Maximum shift of a host atom, defect formation energy and outward shift of the neighbours across molybdenum vacancies

I calculated the maximum shift of a host atom, defect formation energy and outward shift of the neighbours for 13 molybdenum vacancies with SevenNet-0, using SevenNet, and put the results in the table below.

| crystal | crystal structure | defect | max. shift of a host atom (Å) | defect formation energy (eV) | mean outward shift of neighbours (Å) |
|---|---|---|---|---|---|
| Al2WMo5 | P-4m2 | Mo vacancy (site 1 of 2), cell of 31 atoms | 0.05 | 2.0 | 0.0 |
| MoS2 | – | Mo vacancy, sheet, cell of 35 atoms | 0.06 | 2.4 | 0.0 |
| WMo | Cmmm | Mo vacancy, cell of 31 atoms | 0.07 | 2.7 | −0.1 |
| AlPtMo6 | Pm-3 | Mo vacancy, cell of 31 atoms | 0.07 | 2.0 | 0.0 |
| OsMo3 | Pm-3n | Mo vacancy, cell of 31 atoms | 0.09 | 2.4 | 0.0 |
| Nb3MoN4 | Pmm2 | Mo vacancy, cell of 31 atoms | 0.15 | 0.4 | 0.1 |
| NbW3Mo3 | R3m | Mo vacancy (next to 3 Mo, 3 Nb and 2 W), cell of 27 atoms | 0.16 | 2.3 | −0.1 |
| NbMoN2 | P-6m2 | Mo vacancy, cell of 35 atoms | 0.17 | −0.3 | 0.1 |
| WMoB4 | R3m | Mo vacancy, cell of 23 atoms | 0.17 | 3.2 | −0.1 |
| MoTe2 | – | Mo vacancy, sheet, cell of 35 atoms | 0.19 | 0.4 | 0.0 |
| Nb3Mo5N8 | Pmm2 | Mo vacancy (site 4 of 4), cell of 31 atoms | 0.22 | 0.9 | 0.0 |
| La2TiMoN4 | P-6m2 | Mo vacancy, cell of 31 atoms | 0.24 | 2.0 | 0.2 |
| Ta2Mo2CN3 | P3m1 | Mo vacancy (next to 6 N), cell of 31 atoms | 0.32 | 0.9 | 0.0 |

Of all the crystals listed, the Mo vacancy in WMoB4 has the highest defect formation energy and the Mo vacancy in NbMoN2 the lowest defect formation energy: 3.2 eV and −0.3 eV, respectively. Crystals with a larger outward shift of the neighbours mostly have a lower defect formation energy, though not in every case. It doesn't hold for the Mo vacancy in La2TiMoN4 and the Mo vacancy in MoTe2. With 0.2 Å against 0.0 Å, the Mo vacancy in La2TiMoN4 has the larger outward shift of the neighbours of the two, yet its defect formation energy (2.0 eV) is higher than that of the Mo vacancy in MoTe2 (0.4 eV). Note on the defects: they are neutral, and the reference for added or removed atoms is the pure elements.